For 15 point defects in crystals that contain hafnium, the distance to the site's neighbours and change in volume per atom were calculated with PET-OMat-S using UPET 0.3.1, and the results are collected in the table below.

```
crystal    crystal structure                                                                defect  mean distance to neighbours (Å)  change in volume (%)
Ba2HfS4               I4/mmm                                                                25% La                           3.2267                -2.658
HfSnO4                 P-4m2                                             V-doped, cell of 24 atoms                           1.9239                -2.225
HfTi3                 P4/mmm                                             V-doped, cell of 32 atoms                           2.9959                -1.181
Hf5Ge3              P6_3/mcm                                            Ta-doped, cell of 32 atoms                           3.1974                -0.607
HfAg4S4                I-42m                                             P-doped, cell of 36 atoms                           2.4701                -0.145
HfMoSi2C4               P3m1                                             W-doped, cell of 32 atoms                           2.0361                 0.054
ZrHfTiN3                I4mm                                                               16.7% O                           2.2973                 0.132
HfTa2C3                 Immm    B-doped, −1.5% biaxial strain in the (001) plane, cell of 30 atoms                           2.2524                 0.252
HfNiSi                 I-4m2  Ge-doped, −0.75% biaxial strain in the (001) plane, cell of 24 atoms                           2.5214                 0.261
Hf3Ti2N5                R-3m                                                              16.7% Zr                           2.2854                 0.389
ZrHf3O8                 Amm2                                            Sc-doped, cell of 24 atoms                           2.1071                 0.411
Sr2HfSnO6               I4/m                                            In-doped, cell of 40 atoms                           2.1524                 0.815
HfIrSi2               Pmn2_1                                            As-doped, cell of 32 atoms                           2.7138                 0.923
HfCu2Te3                C2/m                                            Zn-doped, cell of 24 atoms                           2.8485                 0.965
Zr3HfN4                 Cmmm                                                               12.5% P                           2.4700                 6.757
```

Among these crystals, the distance to the site's neighbours is largest for Ba2HfS4 with 25% La (3.2267 Å) and smallest for V-doped HfSnO4 (1.9239 Å). Within this table, the change in volume per atom and the distance to the site's neighbours show no clear relation to each other. Averaged over the 3 crystals that contain oxygen, the distance to the site's neighbours is 2.0611 Å. For the others, the mean is 2.6096 Å.